The table lists the maximum zone-centre phonon frequency without LO shift and mean nearest-neighbour distance of 11 crystals of three elements, calculated with PBEsol in GPAW.

| crystal | structure | max. phonon at Γ, no LO shift (cm⁻¹) | mean nearest-neighbour distance (Å) |
|---|---|---|---|
| InSbTe2 | R-3m | 124.22 | 3.1062 |
| CuAu2Sn | Heusler | 128.11 | 2.8253 |
| Cs2GeI6 | Fm-3m | 163.03 | 3.0437 |
| Ag2SeBr6 | Fm-3m | 237.26 | 2.7413 |
| SnPb3S4 | Cmmm | 240.71 | 2.9086 |
| Ga2InAs3 | Imm2 | 263.68 | 2.4869 |
| CsHfF3 | cubic perovskite | 370.48 | 2.3809 |
| Al2GaAs3 | I-4m2 | 383.08 | 2.4605 |
| Li2SiTe3 | Imm2 | 396.25 | 2.5646 |
| NiRuSi2 | P4/mmm | 446.73 | 2.4591 |
| LuTaO4 | Pc | 809.43 | 1.9577 |

Of the crystals listed, InSbTe2 has the largest mean nearest-neighbour distance (3.1062 Å) and LuTaO4 the smallest mean nearest-neighbour distance (1.9577 Å). Across the table, the mean nearest-neighbour distance generally falls as the maximum zone-centre phonon frequency without LO shift rises. Li2SiTe3 and CsHfF3 run against this tendency: Li2SiTe3 has the higher maximum zone-centre phonon frequency without LO shift (396.25 cm⁻¹ against 370.48 cm⁻¹), yet its mean nearest-neighbour distance is larger (2.5646 Å against 2.3809 Å).